For 7 bismuth-doped crystals I ran r2SCAN+rVV10 calculations in the unnamed plane-wave code to get the substitution energy and distance to the site's neighbours. The values are in the table.

| crystal | crystal structure | defect | substitution energy (eV) | mean distance to neighbours (Å) |
|---|---|---|---|---|
| Cu2ZnSnS4 | I-42m | Bi-doped, cell of 32 atoms | 2.52 | 2.6649 |
| MoTe2 | – | Bi-doped, sheet, cell of 36 atoms | 1.58 | 2.8637 |
| HgSe | zinc blende | Bi-doped, cell of 32 atoms | 1.63 | 2.7781 |
| WMo2Te4Se2 | P-6m2 | Bi-doped, cell of 36 atoms | 1.43 | 2.8621 |
| SrTiO3 | R3m | Bi-doped, cell of 35 atoms | 9.23 | 2.1385 |
| TaSnSe4 | P-3m1 | Bi-doped, cell of 24 atoms | 1.47 | 2.8232 |
| Ta2O5 | C2/c | Bi-doped, cell of 28 atoms | 8.22 | 2.0833 |

The distance to the site's neighbours and the substitution energy tend to move in opposite directions in this table, although a few rows break the pattern. Compare Bi-doped MoTe2 and Bi-doped WMo2Te4Se2. The distance to the site's neighbours of Bi-doped MoTe2 is larger (2.8637 Å against 2.8621 Å), and still its substitution energy is higher (1.58 eV against 1.43 eV). I split the table: the 3 crystals that contain selenium average 1.51 eV in substitution energy, the remaining ones 5.39 eV. The substitution energy runs from 1.43 eV for Bi-doped WMo2Te4Se2 up to 9.23 eV for Bi-doped SrTiO3. All defects are neutral, and the energies are for atoms exchanged with the pure elements.